The table below lists the minimum direct gap and ionisation energy of 9 sheets that contain tin, all calculated with HSE06@PBE in GPAW. The atoms sit where a prior relaxation with r2SCAN+D3(BJ) placed them.

```
crystal,form,minimum direct gap (eV),ionisation energy (eV)
SnF4,4 layers,5.95,12.60
SnO2,single layer,4.97,9.66
SnS2,4 layers,2.58,7.30
PtSnS4,2 layers,2.22,6.64
SnPbI6,2 layers,1.52,6.61
Pt2SnSe4S2,single layer,2.51,6.46
SnSe2,"parallel, Se over a deeper Se",1.66,6.42
GeSn3Se8,2 layers,1.11,6.29
PtSnSe2S2,3 layers,1.85,6.22
```

SnF4 tops the list for minimum direct gap with 5.95 eV, while GeSn3Se8 comes last with 1.11 eV. Where the minimum direct gap is larger, the ionisation energy is mostly higher too. PtSnSe2S2 and SnPbI6 go against this tendency. PtSnSe2S2 has the larger minimum direct gap (1.85 eV against 1.52 eV), yet its ionisation energy is lower than that of SnPbI6: 6.22 eV compared with 6.61 eV. The 4 crystals that contain selenium have a mean minimum direct gap of 1.78 eV, the others one of 3.45 eV.